## Computed bulk modulus and shear modulus of selected crystals that contain vanadium

This table holds calculated bulk modulus and shear modulus for 16 crystals that contain vanadium. The calculations used PET-OMat-S as implemented in UPET. Mean atomic mass is taken from the formula, not from the calculations.

```
crystal    structure  bulk modulus (GPa)  shear modulus (GPa)  mean atomic mass (u)
VAgTe2          R-3m                49.8                    8                 103.5
Zr7V           P-6m2                93.3                   22                  86.2
NbVO4           Imm2               104.0                   23                  34.6
TiV2W        Heusler               172.7                   33                  83.4
VInC2            R3m               132.9                   41                  47.4
Hf2TiVMo8      P-4m2               198.8                   57                 101.9
YVAl6           I4mm                88.3                   59                  37.7
Ta4V6SiPb      P-3m1               178.4                   68                 105.4
TaVO4           Pmmm               196.2                   79                  49.3
Ta2VOs       Heusler               241.1                   94                 150.8
ZrV2W3Si3       Amm2               203.3                   96                  92.1
V6AlSiC4       P-6m2               198.8                  142                  34.1
HfTi4V2N7        R3m               260.1                  147                  40.7
Zr2VC3          Immm               225.1                  154                  44.9
TiVC2         P4/mmm               279.8                  194                  30.7
V4C3N          Pm-3m               281.8                  196                  31.7
```

The highest bulk modulus belongs to V4C3N, at 281.8 GPa. The lowest bulk modulus belongs to VAgTe2, at 49.8 GPa. A higher shear modulus mostly goes with a higher bulk modulus in this table.

Compare YVAl6 and TiV2W: shear modulus 59 GPa against 33 GPa, bulk modulus 88.3 GPa against 172.7 GPa. Despite the higher shear modulus, YVAl6 has the lower bulk modulus. Mean bulk modulus: 227.9 GPa for the 4 crystals that contain titanium, 166.1 GPa for the rest.